Below are 16 crystals of four elements with their elastic constant C13, volume per atom and elastic constant C11. Each value was computed in UPET at the PET-OMat-S level.

| crystal | structure | C13 (GPa) | volume per atom (Å³) | C11 (GPa) |
|---|---|---|---|---|
| In2Co3Ni3C2 | P-4m2 | 133 | 11.43 | 322.4 |
| Zr2Hf2NbN5 | R-3m | 184 | 11.73 | 410.6 |
| ZrSi5SnC5 | P3 | 82 | 12.67 | 217.2 |
| FeCoNi3Pt3 | P-4m2 | 136 | 12.91 | 245.8 |
| Zr2Fe4SnC | P4/mmm | 150 | 13.38 | 234.7 |
| NiPd2WSi2 | P3m1 | 104 | 13.71 | 237.9 |
| Si4SnPbC4 | P3m1 | 35 | 15.15 | 257.3 |
| CeFeRuP2 | I-4m2 | 83 | 15.44 | 287.3 |
| Sc3Al3Ga2Ru | P-62m | 75 | 17.84 | 159.8 |
| Co2Pt2SnSb | R3m | 107 | 19.00 | 136.8 |
| CrCuAsBr | R3m | 41 | 20.67 | 71.1 |
| NiAgPI | R3m | 47 | 21.07 | 75.3 |
| AlGa4As2P3 | R3m | 32 | 21.96 | 135.6 |
| Ba2TaAlSe6 | P4/mmm | 35 | 26.89 | 113.1 |
| Cd2Hg2TeS3 | P3m1 | 31 | 28.94 | 62.2 |
| Cu2HgGeTe4 | I-42m | 38 | 29.56 | 61.7 |

Top of the range in elastic constant C13: Zr2Hf2NbN5, 184 GPa. Bottom: Cd2Hg2TeS3, 31 GPa. In most cases, where the volume per atom is larger, the elastic constant C13 is lower. Not all pairs follow the trend. NiAgPI has a larger volume per atom than Si4SnPbC4 (21.07 Å³ vs. 15.15 Å³). Its elastic constant C13 is higher, though: 47 GPa vs. 35 GPa. These results say nothing about whether each crystal can be made. Some of the crystals are only known on paper.